Calculated volume per atom, density and formation energy of crystals of four elements

The table lists the volume per atom, density and formation energy of 9 crystals of four elements, calculated with PBE in VASP. The densities are probably slightly low, since PBE usually gives volumes a little larger than measured.

```
crystal      structure  volume per atom (Å³)  density (g/cm³)  formation energy (eV/atom)
Mg2Zn5CdS8         R3m                21.590              3.6                       −0.92
Al2GaAs2P         Imm2                22.647              3.7                       −0.47
Ca2TiSiO6       P4/mmm                10.538              4.0                       −2.97
Sr3Zr2Te3S4       I4mm                30.956              4.3                       −1.42
AlInCu2Se4       P-3m1                25.000              4.9                       −0.36
In6SbAs4P           Pm                30.167              5.2                       −0.20
Ga4In2AsN5          Cm                14.876              6.1                       −0.10
NiPdTeS           P3m1                17.795              7.6                       −0.19
Pd16SbPI2          I-4                17.168             10.2                       −0.11
```

- As a rule, though not always, a higher formation energy comes with a higher density.
- Mg2Zn5CdS8 does not follow this pattern: its formation energy is higher than that of Ca2TiSiO6 (−0.92 eV/atom against −2.97 eV/atom), yet its density is lower (3.6 g/cm³ against 4.0 g/cm³).
- Likewise, Al2GaAs2P has a higher formation energy than Sr3Zr2Te3S4 (−0.47 eV/atom and −1.42 eV/atom respectively), although its density, 3.7 g/cm³, is lower than the 4.3 g/cm³ found for Sr3Zr2Te3S4.
- In terms of formation energy, Ga4In2AsN5 comes top with −0.10 eV/atom and Ca2TiSiO6 bottom with −2.97 eV/atom.